Density and net spin moment per atom of crystals of space group R3m that contain oxygen

For 16 crystals of space group R3m that contain oxygen the calculated density and net spin moment per atom are given below. The calculations used PBEsol and were run in Quantum ESPRESSO 7.5. The mean atomic mass column comes from the formulas, not from the calculations. These results say nothing about whether every one of these crystals can actually be made, and some are known only from calculations.

| crystal | mean atomic mass (u) | density (g/cm³) | net moment per atom (μB) |
|---|---|---|---|
| MnAsO3 | 35.57 | 4.73 | 0.80 |
| LiMgMn3ZnO8 | 27.82 | 4.73 | 0.57 |
| LiMg2Mn3O8 | 24.88 | 4.21 | 0.57 |
| MnNiAs2O6 | 35.95 | 5.06 | 0.50 |
| AlFeAs2O6 | 32.87 | 4.50 | 0.50 |
| TiZnNi3SiO8 | 31.81 | 5.39 | 0.43 |
| Li2Mn3CoO8 | 26.12 | 4.61 | 0.43 |
| Cr3Fe2O8 | 30.44 | 4.87 | 0.38 |
| CoHgO2 | 72.88 | 8.91 | 0.19 |
| GaInCuO4 | 44.58 | 6.42 | 0.14 |
| TiZn3NiSiO8 | 32.77 | 5.41 | 0.14 |
| Ti2O3 | 28.75 | 4.45 | 0.14 |
| Ba3Mn2RuO9 | 51.13 | 6.59 | 0.13 |
| Ba3Mn2IrO9 | 57.21 | 7.30 | 0.07 |
| Ba3Mn2RhO9 | 51.25 | 6.59 | 0.06 |
| LiFeNi3AgO8 | 33.91 | 5.69 | 0.01 |

Crystals with a larger net spin moment per atom tend to have a lower density, though not in every case. The tendency does not hold for MnNiAs2O6 and Ti2O3. Although MnNiAs2O6 has the larger net spin moment per atom, 0.50 μB compared with 0.14 μB, its density of 5.06 g/cm³ is higher than the 4.45 g/cm³ of Ti2O3. A further exception is CoHgO2 compared with LiFeNi3AgO8. Although CoHgO2 has a larger net spin moment per atom (0.19 μB versus 0.01 μB), its density of 8.91 g/cm³ is higher than the 5.69 g/cm³ found for LiFeNi3AgO8. The largest net spin moment per atom in the table belongs to MnAsO3 (0.80 μB), the smallest to LiFeNi3AgO8 (0.01 μB).